# Effective electron mass and band gap for a set of crystals that contain sulfur

The following values of effective electron mass and band gap were calculated for 8 crystals that contain sulfur with r2SCAN+D4, using VASP 6.6.1. Structural relaxation preceded these calculations and was carried out with PBEsol. The column of mean atomic mass follows from composition alone.

\begin{tabular}{lrrr}
\hline
crystal & mean atomic mass (u) & electron mass (mₑ) & band gap (eV) \\
\hline
AlInS3 (R32) & 48 & 0.2 & 2.215 \\
Li6HS2I (C2) & 23 & 0.5 & 3.583 \\
MgS (P6\_3mc) & 28 & 0.3 & 4.162 \\
K3Na5S4 (P-43m) & 30 & 0.3 & 2.922 \\
Zn2Cd3Se2S3 (Cm) & 72 & 0.1 & 1.590 \\
LiBePS4 (I-4) & 25 & 1.2 & 3.054 \\
Mg4Te2SeS (P1) & 58 & 0.3 & 2.618 \\
NaBiSeS (R3m) & 86 & 0.2 & 1.694 \\
\hline
\end{tabular}

As a rule, though with exceptions, the crystals with a larger effective electron mass have a lower mean atomic mass. LiBePS4 and Li6HS2I run against this tendency: LiBePS4 has the larger effective electron mass (1.2 mₑ against 0.5 mₑ), yet its mean atomic mass is higher (25 u against 23 u). For the 3 crystals that contain selenium, the mean effective electron mass is 0.2 mₑ. For the remaining crystals it is 0.5 mₑ.